We begin with a table of 13 crystals of space group R3m. It shows the Young's modulus, maximum zone-centre phonon frequency without LO shift, volume per atom and elastic constant C33 of each crystal, calculated in LAMMPS 22 Jul 2025 with EAM.

```
crystal,Young's modulus (GPa),"max. phonon at Γ, no LO shift (cm⁻¹)",volume per atom (Å³),C33 (GPa)
CoNi3Cu4,179.1,303.90,11.4,270
CoNi2Pt,164.1,298.61,11.9,291
Fe4CoNi3,131.6,296.45,11.3,284
AlCoPt2,165.2,291.10,14.3,271
Al3NiAg,90.9,290.20,15.7,129
Fe3Ni3Pt,130.8,289.14,11.7,270
Fe2Co3Pt3,155.2,284.95,12.7,289
FeCo2Pd2,151.0,282.27,12.9,278
CoNi2Pd2,143.0,272.55,12.8,261
Ti2Cu2Ag,87.8,268.82,15.7,170
NiCu2Ag,78.4,254.58,13.3,208
Ni2Pd2Pt3,161.7,250.22,14.0,303
Cu2AgPt,110.2,240.34,13.9,202
```

The elastic constant C33 ranges from 129 GPa for Al3NiAg to 303 GPa for Ni2Pd2Pt3. When we compare Young's modulus and elastic constant C33, we find that the two tend to rise together: a higher Young's modulus mostly goes with a higher elastic constant C33. The trend does not hold for CoNi3Cu4 and Fe2Co3Pt3. Although the Young's modulus of CoNi3Cu4 is higher (179.1 GPa compared with 155.2 GPa), its elastic constant C33 of 270 GPa is lower than the 289 GPa of Fe2Co3Pt3. The same kind of deviation appears for AlCoPt2 and Fe4CoNi3. The Young's modulus is higher for AlCoPt2 (165.2 GPa) than for Fe4CoNi3 (131.6 GPa), and yet AlCoPt2 has the lower elastic constant C33, 271 GPa compared with 284 GPa. Averaged over the 4 crystals that contain silver, the elastic constant C33 comes to 177 GPa, compared with 280 GPa for the others.